### Calculated Poisson's ratio, Young's modulus and Debye temperature for crystals that contain tellurium

For 10 crystals that contain tellurium, Poisson's ratio, Young's modulus and Debye temperature were calculated with PET-MAD-S 1.6 in UPET 0.3.1. The table sums up what came out.

| crystal | Poisson's ratio | Young's modulus (GPa) | elastic Debye temperature (K) |
|---|---|---|---|
| Cs2Na2TeS (P4mm) | 0.267 | 25.8 | 167.0 |
| In2TeS (Fdd2) | 0.251 | 37.8 | 177.7 |
| AlInAg2Te4 (I-4) | 0.353 | 37.9 | 166.6 |
| Mg3CdTe3S (Pmm2) | 0.340 | 39.2 | 202.8 |
| ZnAg2GeTe2Se2 (P1) | 0.352 | 41.2 | 180.0 |
| HfSnTe2S2 (Imma) | 0.256 | 50.8 | 198.0 |
| Zn3Te2Se (Imm2) | 0.281 | 66.0 | 239.8 |
| Zn4CdTe2S3 (R3m) | 0.309 | 66.9 | 260.8 |
| Zn5Te3Se2 (R3m) | 0.279 | 68.3 | 245.5 |
| TeSO6 (R-3) | 0.129 | 356.1 | 818.5 |

TeSO6 comes out on top for Young's modulus with 356.1 GPa, while Cs2Na2TeS sits at the bottom with 25.8 GPa. In most cases a higher Young's modulus goes along with a higher Debye temperature. The trend breaks for AlInAg2Te4 and Cs2Na2TeS. With 37.9 GPa against 25.8 GPa, the Young's modulus of AlInAg2Te4 is higher, while its Debye temperature of 166.6 K is lower than the 167.0 K of Cs2Na2TeS. Keep in mind that these calculations cannot show whether all of these crystals can be made. Some of them exist only on paper.